Let us work through a set of 10 crystals of three elements. Their volume per atom and density were calculated with Quantum ESPRESSO 7.5 at the vdW-DF3-opt1 level and are listed below. The mean atomic mass is not a result of the calculations. It follows directly from the chemical formula.

```
crystal            mean atomic mass (u)  volume per atom (Å³)  density (g/cm³)
InGeTe3 (P-31m)                  114.05                 31.33            6.045
Bi2TeSe2 (R3m)                   140.70                 30.11            7.759
Sn2TeSe (Pmn2_1)                 111.00                 29.10            6.334
InNiSn (I4/mmm)                   97.41                 19.22            8.415
HfAlNi2 (Heusler)                 80.71                 13.76            9.738
SrSnO3 (R-3c)                     50.87                 13.33            6.336
InAlN2 (Pmc2_1)                   42.45                 12.87            5.479
ZrCuN2 (P3m1)                     45.70                 11.79            6.434
PdRuO2 (R-3m)                     59.87                 11.30            8.795
Mg2PN3 (Cmc2_1)                   20.27                 10.87            3.095
```

Reading down the volume per atom column, InGeTe3 has the largest value at 31.33 Å³, and Mg2PN3 has the smallest at 10.87 Å³. In most rows, the volume per atom is larger when the mean atomic mass is higher. This is a tendency rather than a strict rule. An exception appears with PdRuO2 and InAlN2. Although PdRuO2 has the higher mean atomic mass (59.87 u against 42.45 u), its volume per atom of 11.30 Å³ is smaller than the 12.87 Å³ of InAlN2. The 3 crystals that contain tellurium have a mean volume per atom of 30.18 Å³. For the others, the mean is 13.31 Å³.